### A table of Poisson's ratio, elastic constant C11, maximum zone-centre phonon frequency without LO shift and elastic constant C12 for crystals that contain tellurium

We start with 17 crystals that contain tellurium. Their Poisson's ratio, elastic constant C11, maximum zone-centre phonon frequency without LO shift and elastic constant C12 were calculated with PET-MAD-S 1.6+D3(BJ) in UPET, and the table shows the results.

| crystal | structure | Poisson's ratio | C11 (GPa) | max. phonon at Γ, no LO shift (cm⁻¹) | C12 (GPa) |
|---|---|---|---|---|---|
| Al2TeSe | R3m | 0.23 | 81 | 439.5 | 19.0 |
| AlGaTe2 | P3m1 | 0.23 | 75 | 394.1 | 19.9 |
| W2Mo2TeSe7 | P3m1 | 0.23 | 166 | 352.5 | 30.4 |
| PTeI | P3m1 | 0.25 | 66 | 323.4 | 20.9 |
| Zn4Hg4Te5S3 | P3m1 | 0.34 | 70 | 320.2 | 37.9 |
| Ga4TeSe2S | R3m | 0.24 | 95 | 319.6 | 24.0 |
| MgCd4Te3Se2 | R3m | 0.36 | 64 | 307.6 | 31.8 |
| Cd4Hg2TeS5 | P3m1 | 0.39 | 80 | 297.4 | 48.0 |
| GaTlGe2Te2 | R3m | 0.26 | 71 | 275.5 | 22.8 |
| In4TeSe2S | R3m | 0.27 | 67 | 263.7 | 22.5 |
| GaIn7TeSe7 | P3m1 | 0.27 | 68 | 255.0 | 22.7 |
| Sb2Te2S | P3m1 | 0.25 | 76 | 240.8 | 22.6 |
| Zn5Te3Se2 | R3m | 0.28 | 94 | 230.6 | 35.4 |
| Zn2TeSe | R3m | 0.29 | 95 | 214.8 | 36.5 |
| Cd4HgTe3Se2 | R3m | 0.36 | 65 | 183.5 | 33.6 |
| ZnHgTeSe | R3m | 0.34 | 69 | 180.3 | 31.7 |
| Cd3Hg2Te5 | R3m | 0.39 | 58 | 157.5 | 33.6 |

The maximum zone-centre phonon frequency without LO shift ranges from 157.5 cm⁻¹ for Cd3Hg2Te5 up to 439.5 cm⁻¹ for Al2TeSe. As a rule, though not without exceptions, the crystals whose Poisson's ratio is higher have a lower maximum zone-centre phonon frequency without LO shift. Look at Zn4Hg4Te5S3 and Sb2Te2S to see that the rule is not strict: Zn4Hg4Te5S3 has a higher Poisson's ratio (0.34 against 0.25), but a higher maximum zone-centre phonon frequency without LO shift (320.2 cm⁻¹ against 240.8 cm⁻¹).